# Calculated density, formation energy, lattice parameter a and lattice parameter b of crystals of space group P2 that contain chlorine

The table below lists the density, formation energy, lattice parameter a and lattice parameter b of 8 crystals of space group P2 that contain chlorine, all calculated with PET-MAD-S 1.6+D3(BJ) in UPET.

```
crystal	density (g/cm³)	formation energy (eV/atom)	a (Å)	b (Å)
HfTiBr6Cl2	4.309	-1.7672	6.279	7.697
ZrHfBr4Cl4	4.054	-1.9888	6.387	7.595
TiBr3Cl	3.760	-1.6398	6.139	7.633
HfSnCl8	3.574	-1.6609	6.200	7.301
TiBr2Cl2	3.380	-1.7182	6.112	7.434
ZrHfCl8	3.370	-2.1603	6.236	7.326
HfTiCl8	3.261	-2.0178	6.083	7.252
ZrTiCl8	2.691	-2.0167	6.092	7.271
```

Look down the table and a trend appears: crystals whose lattice parameter a is larger usually have a density that is higher. Not every crystal fits. ZrHfCl8 has a lattice parameter a of 6.236 Å and TiBr3Cl one of 6.139 Å, so the lattice parameter a of ZrHfCl8 is larger. Yet the density of ZrHfCl8 is lower: 3.370 g/cm³ against 3.760 g/cm³. ZrHfBr4Cl4 has the largest lattice parameter a in the table, at 6.387 Å, and HfTiCl8 the smallest, at 6.083 Å. Averaged over the 5 crystals that contain titanium, the lattice parameter a is 6.141 Å. Averaged over all the others, it is 6.274 Å.